**Overview of maximum gap near the Fermi level and substitution energy in selenium-doped crystals**

The values below are maximum gap near the Fermi level and substitution energy of 14 selenium-doped crystals, computed with PBEsol as implemented in VASP 6.6.1.

```json
[
  {"crystal": "As4Te3S3", "crystal structure": "–", "defect": "Se-doped, sheet, cell of 20 atoms", "max. gap near the Fermi level (eV)": 0.94, "substitution energy (eV)": -0.5},
  {"crystal": "BaNa2S2", "crystal structure": "P-3m1", "defect": "Se-doped, cell of 30 atoms", "max. gap near the Fermi level (eV)": 2.88, "substitution energy (eV)": 0.2},
  {"crystal": "ZnGaPS", "crystal structure": "R3m", "defect": "Se-doped, cell of 28 atoms", "max. gap near the Fermi level (eV)": 1.75, "substitution energy (eV)": 0.3},
  {"crystal": "SiS2", "crystal structure": "–", "defect": "Se-doped, sheet, cell of 36 atoms", "max. gap near the Fermi level (eV)": 1.49, "substitution energy (eV)": 0.4},
  {"crystal": "Sr2CrClO4", "crystal structure": "Pbcm", "defect": "Se-doped, cell of 32 atoms", "max. gap near the Fermi level (eV)": 0.43, "substitution energy (eV)": 2.3},
  {"crystal": "Cs2IBr", "crystal structure": "I4/mmm", "defect": "Se-doped, −0.8% biaxial strain in the (001) plane, cell of 32 atoms", "max. gap near the Fermi level (eV)": 3.23, "substitution energy (eV)": 3.0},
  {"crystal": "CsBr", "crystal structure": "CsCl type", "defect": "Se-doped, cell of 32 atoms", "max. gap near the Fermi level (eV)": 3.51, "substitution energy (eV)": 3.1},
  {"crystal": "AlGa4N5", "crystal structure": "I-4", "defect": "Se-doped, cell of 30 atoms", "max. gap near the Fermi level (eV)": 1.82, "substitution energy (eV)": 3.4},
  {"crystal": "Li7TaO6", "crystal structure": "R3", "defect": "Se-doped, cell of 56 atoms", "max. gap near the Fermi level (eV)": 3.37, "substitution energy (eV)": 4.3},
  {"crystal": "Si2GeN4", "crystal structure": "P2_1/m", "defect": "Se-doped, cell of 28 atoms", "max. gap near the Fermi level (eV)": 1.38, "substitution energy (eV)": 4.8},
  {"crystal": "BN", "crystal structure": "–", "defect": "Se-doped, sheet, cell of 32 atoms", "max. gap near the Fermi level (eV)": 2.73, "substitution energy (eV)": 5.7},
  {"crystal": "AlCuO2", "crystal structure": "P6_3/mmc", "defect": "Se-doped, cell of 32 atoms", "max. gap near the Fermi level (eV)": 1.17, "substitution energy (eV)": 5.7},
  {"crystal": "SiC", "crystal structure": "wurtzite", "defect": "Se-doped, cell of 36 atoms", "max. gap near the Fermi level (eV)": 0.84, "substitution energy (eV)": 5.9},
  {"crystal": "Ca2SiO4", "crystal structure": "I4/mmm", "defect": "Se-doped, cell of 35 atoms", "max. gap near the Fermi level (eV)": 3.84, "substitution energy (eV)": 7.6}
]
```

The maximum gap near the Fermi level ranges from 0.43 eV for Se-doped Sr2CrClO4 to 3.84 eV for Se-doped Ca2SiO4. In this table, substitution energy and maximum gap near the Fermi level show no clear relation. All defects are neutral. Their energies are given for atoms exchanged with the pure elements.